**Table of volume per atom and density for a set of crystals of two elements**

For 14 crystals of two elements, the volume per atom and density have been calculated with r2SCAN, using the unnamed plane-wave code. The results are collected in the table below. The mean atomic mass is given by the composition and is therefore independent of the calculations reported here.

| crystal | structure | mean atomic mass (u) | volume per atom (Å³) | density (g/cm³) |
|---|---|---|---|---|
| CsBr | rock salt | 106 | 48.9 | 3.61 |
| BaBr | rock salt | 109 | 35.6 | 5.07 |
| SrCl2 | fluorite | 53 | 28.5 | 3.08 |
| HgS2 | rutile | 88 | 28.2 | 5.20 |
| AgCl | zinc blende | 72 | 26.8 | 4.44 |
| AuCl | I4_1/amd | 116 | 25.9 | 7.46 |
| Sr2C | antifluorite | 62 | 25.3 | 4.10 |
| TeS2 | Pnnm | 64 | 25.0 | 4.24 |
| GdMn | CsCl type | 106 | 24.1 | 7.32 |
| BeTe | rock salt | 68 | 19.4 | 5.86 |
| GaSi | Fd-3m | 49 | 17.2 | 4.72 |
| PbO2 | P4_2/nmc | 80 | 13.0 | 10.15 |
| HfO2 | Pa-3 | 70 | 11.4 | 10.26 |
| MoH2 | fluorite | 33 | 7.1 | 7.67 |

Among all entries, the density is highest for HfO2, with 10.26 g/cm³, and lowest for SrCl2, with 3.08 g/cm³. Crystals with a higher density tend to have a smaller volume per atom, although the relation is not strict. The comparison of AuCl with GaSi runs against this tendency. Although the density of AuCl is higher, at 7.46 g/cm³ compared with 4.72 g/cm³, its volume per atom of 25.9 Å³ is larger than the 17.2 Å³ of GaSi. Its larger volume per atom notwithstanding, AuCl is denser than GaSi. The explanation lies in the mean atomic mass, which is 116 u for AuCl and 49 u for GaSi.